## Results for crystals of space group R3m: formation energy, elastic constant C12 and elastic constant C11

The table lists the formation energy, elastic constant C12 and elastic constant C11 of 14 crystals of space group R3m, calculated with MACE-MPA-0 in MACE. Such calculations leave open whether each crystal here can actually be made, and a few are known only on paper.

| crystal | formation energy (eV/atom) | C12 (GPa) | C11 (GPa) |
|---|---|---|---|
| Zn4PbSeS4 | -0.667 | 38.85 | 85.23 |
| SrHfNi2Sb2 | -0.658 | 48.05 | 136.68 |
| InAgSO | -0.608 | 85.65 | 135.74 |
| Al5As4P | -0.508 | 62.77 | 144.41 |
| YSc2Al2Sb5 | -0.495 | 30.38 | 85.69 |
| CaPCN | -0.459 | 25.80 | 50.92 |
| TiTa2Co9 | -0.233 | 172.15 | 377.94 |
| In7As2P5 | -0.231 | 46.80 | 105.35 |
| Mn2CoNiSb2 | -0.196 | 69.24 | 194.85 |
| Cu4GeP10 | -0.109 | 23.56 | 94.04 |
| Mg4SiPb | 0.055 | 31.77 | 58.76 |
| Si9Sn | 0.064 | 50.55 | 137.91 |
| InBN2 | 0.138 | 329.50 | 27.76 |
| Si5Sn3 | 0.141 | 54.34 | 106.79 |

No clear relation between formation energy and elastic constant C11 emerges from the table.